### Net spin moment per atom and density of states near the Fermi level of crystals that contain molybdenum

The table lists the calculated net spin moment per atom and density of states near the Fermi level of 12 crystals that contain molybdenum, obtained with WC in FLEUR. Structural relaxation preceded the calculations and was done with PBE. The column for mean atomic mass reflects the formula alone, not the calculations.

| crystal | structure | net moment per atom (μB) | mean atomic mass (u) | DOS within 0.2 eV of the Fermi level (states/eV per atom) |
|---|---|---|---|---|
| Hf2TiMo | Heusler | 0.405 | 125.20 | 1.658 |
| FeNiPtMo | P4mm | 0.832 | 101.39 | 0.842 |
| PtMoSe4 | Cmmm | 0.102 | 101.15 | 0.832 |
| Nb3CoAgMo3 | R3 | 0.161 | 91.67 | 1.162 |
| MnMoGe2 | P2_1 | 0.609 | 74.04 | 0.608 |
| TiCo2Mo | Heusler | 0.885 | 65.42 | 0.806 |
| Ti2Co5NiMo2 | P4/mmm | 0.595 | 64.10 | 1.048 |
| TiFe2Mo | P4/mmm | 0.452 | 63.88 | 0.866 |
| Ga2Fe3Mo3C2 | P-4m2 | 0.476 | 61.89 | 0.841 |
| FeMoB2 | I4_1md | 0.431 | 43.35 | 0.470 |
| MnMoB2 | I4_1md | 0.440 | 43.13 | 0.472 |
| TiMoN2 | P3m1 | 0.000 | 42.96 | 0.559 |

Among these crystals the net spin moment per atom is largest for TiCo2Mo (0.885 μB) and smallest for TiMoN2 (0.000 μB). Across the table, mean atomic mass does not follow net spin moment per atom in any evident way.